The table below lists the lattice parameter a, bulk modulus, formation energy and density of 14 crystals of the Cu3Au type, all calculated with PBEsol in CP2K 2026.2.

| crystal | a (Å) | bulk modulus (GPa) | formation energy (eV/atom) | density (g/cm³) |
|---|---|---|---|---|
| CaIn3 | 4.66 | 42.87 | -0.357 | 6.318 |
| CaSn3 | 4.76 | 45.32 | -0.408 | 6.083 |
| SnPb3 | 4.98 | 46.49 | -0.017 | 9.969 |
| Sn3Pb | 4.87 | 50.17 | -0.031 | 8.074 |
| AgPb3 | 4.81 | 52.21 | 0.108 | 10.863 |
| InCd3 | 4.47 | 53.14 | 0.030 | 8.388 |
| Ag3Pb | 4.29 | 84.47 | 0.112 | 11.179 |
| Al3Cu | 3.91 | 97.41 | -0.037 | 4.012 |
| NbCd3 | 4.26 | 109.30 | 0.120 | 9.240 |
| TiAl3 | 3.97 | 109.51 | -0.381 | 3.431 |
| Cd3Mo | 4.20 | 118.56 | 0.358 | 9.700 |
| AlNi3 | 3.53 | 201.83 | -0.451 | 7.682 |
| NbPt3 | 3.95 | 286.27 | -0.560 | 18.213 |
| TaPt3 | 3.95 | 298.00 | -0.594 | 20.617 |

As a rule, though not in every case, the crystals with a higher bulk modulus are those with a smaller lattice parameter a. Sn3Pb and CaIn3 run against this tendency. Although the bulk modulus of Sn3Pb is higher, 50.17 GPa as against 42.87 GPa, its lattice parameter a (4.87 Å) is larger than that of CaIn3 (4.66 Å).

The comparison of Cd3Mo and Al3Cu does not fit the tendency either, since Cd3Mo has the higher bulk modulus, 118.56 GPa against 97.41 GPa, while its lattice parameter a is larger, 4.20 Å against 3.91 Å for Al3Cu. At one end of the range sits SnPb3, whose lattice parameter a is 4.98 Å, and at the other end sits AlNi3, with 3.53 Å.